This table covers 9 sheets that contain magnesium. Its columns give the minimum direct gap and electron affinity, computed with r2SCAN+D3(BJ) using VASP.

```
crystal	form	minimum direct gap (eV)	electron affinity (eV)
MgMn2O8	3 layers	1.887	6.87
MgI2	3 layers	4.640	2.49
MgZnI4	2 layers	2.721	4.06
MgCdH4O4	single layer	3.300	1.20
MgCd2Cl6	single layer	4.949	3.46
Mg2H2O3	2 layers	3.444	0.54
MgH2O2	3 layers	4.093	0.56
MgAl2H8	3 layers	5.568	2.84
CaMg2Cl6	single layer	6.200	2.40
```

In the table, MgMn2O8 has the largest electron affinity. That value is 6.87 eV. At the other end sits Mg2H2O3, with 0.54 eV. Put the electron affinity next to the minimum direct gap. No clear pattern shows up in this set. Look at the 4 crystals that contain hydrogen. On average their electron affinity is 1.28 eV. For the rest it is 3.86 eV.